Films that contain selenium: calculated band gap and ionisation energy

Listed below are 11 films that contain selenium together with their band gap and ionisation energy. These quantities were computed at the SCAN level, and VASP 6.6.1 was used for all calculations. The atomic positions and cell parameters had been optimized with PBEsol before these calculations were performed.

\begin{tabular}{lrrrr}
\hline
crystal & crystal structure & film & band gap (eV) & ionisation energy (eV) \\
\hline
LiBiTeSe(100) & Pmn2\_1 & 8.9 Å & 0.61 & 4.97 \\
TaAlSeO3(001) & – & 10 Å, Se at the surface & 1.43 & 6.32 \\
Hg2SeS(11-20) & P3m1 & 8.5 Å & 1.05 & 5.73 \\
Zr3Se2O4(001) & – & 8 Å, Se at the surface & 1.11 & 6.16 \\
Pb2SeS(11-20) & P3m1 & 10.1 Å & 1.66 & 4.57 \\
OsSbSe(100) & P2\_1/c & 11.7 Å & 0.22 & 4.88 \\
SnPbTeSe(11-20) & R3m & 4.4 Å & 1.22 & 4.75 \\
Zn3Hg2SeS4(010) & Imm2 & 5.9 Å & 1.37 & 5.54 \\
Zn4CdSe5(11-20) & R3m & 4.0 Å & 2.64 & 6.02 \\
Pt3SeS2(101) & – & 9 Å, Se at the surface & 0.40 & 5.36 \\
RbLiSe(100) & P4/nmm & 20.5 Å & 2.72 & 4.12 \\
\hline
\end{tabular}

No clear relation between the band gap and the ionisation energy is apparent in this table. Among the crystals considered, TaAlSeO3(001) has the highest ionisation energy, at 6.32 eV, while the lowest ionisation energy, 4.12 eV, is obtained for RbLiSe(100).